### Films that contain sodium: minimum direct gap and electron affinity

Here we compare 17 films that contain sodium. For each, the table gives the minimum direct gap and electron affinity. These were calculated with HSE06@PBE, using GPAW. The crystal structures were relaxed beforehand with r2SCAN.

| crystal | crystal structure | film | minimum direct gap (eV) | electron affinity (eV) |
|---|---|---|---|---|
| NaBiF4(11-20) | R-3m | 6.0 Å | 5.26 | 2.137 |
| NaMgF3(001) | Pnma | 10.7 Å | 8.16 | 1.679 |
| K2NaAlF6(110) | Fm-3m | 8.6 Å | 7.42 | 1.875 |
| BaNa2S2(11-20) | P-3m1 | 6.8 Å | 3.03 | 1.971 |
| Na3Sb(110) | Fm-3m | 10.7 Å | 0.76 | 2.796 |
| NaNO2(010) | Imm2 | 5.4 Å | 4.47 | 3.195 |
| NaBiS2(11-20) | R-3m | 4.1 Å | 3.31 | 2.377 |
| RbNaF2(110) | P4/mmm | 5.3 Å | 6.32 | 0.835 |
| NaTaN2(11-20) | R-3m | 6.2 Å | 2.67 | 1.938 |
| NaSbO2(001) | C2/c | 8.7 Å | 3.04 | 2.472 |
| Na4ZnCdS4(001) | I222 | 10.9 Å | 3.14 | 2.429 |
| Na3SbS4(001) | I-43m | 14.2 Å | 3.14 | 3.786 |
| NaH(001) | rock salt | 14.3 Å | 4.76 | 0.828 |
| NaCl(001) | rock salt | 11.2 Å | 6.38 | 1.347 |
| Na3BiO4(010) | P2/c | 13.4 Å | 2.55 | 3.552 |
| NaMgSb(101) | P4/nmm | 11.8 Å | 1.12 | 3.879 |
| NaBF4(100) | Cmcm | 10.2 Å | 10.23 | 1.116 |

NaMgSb(101) has the largest electron affinity here, 3.879 eV. NaH(001) has the smallest, 0.828 eV. Crystals with a larger minimum direct gap mostly have a smaller electron affinity. This is a tendency, not a strict rule. Compare NaNO2(010) with NaTaN2(11-20). The minimum direct gap of NaNO2(010) is larger, 4.47 eV against 2.67 eV. But the electron affinity of NaNO2(010) is larger, 3.195 eV against 1.938 eV. NaMgF3(001) and NaH(001) give another counterexample. Here NaMgF3(001) has a larger minimum direct gap than NaH(001), at 8.16 eV versus 4.76 eV. But the electron affinity of NaMgF3(001) is larger, at 1.679 eV versus 0.828 eV. Split the table into two groups. The 4 crystals that contain antimony average 3.233 eV in electron affinity. The rest average 1.945 eV.